**Mean nearest-neighbour distance and density across crystals of space group P2_13**

Here are 12 crystals of space group P2_13 with their mean nearest-neighbour distance and density. The values come from LDA calculations run in VASP.

| crystal | mean nearest-neighbour distance (Å) | density (g/cm³) |
|---|---|---|
| SiO2 | 1.61 | 2.3 |
| MnSi | 2.24 | 6.3 |
| FeSi | 2.25 | 6.6 |
| CrSi | 2.28 | 5.7 |
| CoSi | 2.29 | 7.0 |
| AlNi | 2.37 | 6.1 |
| OsGe | 2.43 | 15.0 |
| IrSi | 2.46 | 13.9 |
| BeAu | 2.46 | 13.8 |
| RhSi | 2.47 | 8.6 |
| PdSi | 2.54 | 8.1 |
| RhSn | 2.67 | 11.1 |

At the top end for density is OsGe with 15.0 g/cm³. At the bottom is SiO2 with 2.3 g/cm³. As a rule, a higher density goes along with a larger mean nearest-neighbour distance in this table, though it doesn't hold for every pair.

OsGe and PdSi go against it. The density of OsGe is higher than that of PdSi (15.0 g/cm³ and 8.1 g/cm³), but the mean nearest-neighbour distance of OsGe is smaller: 2.43 Å compared with 2.54 Å. The 8 crystals that contain silicon have a mean density of 7.3 g/cm³. The rest come to 11.5 g/cm³.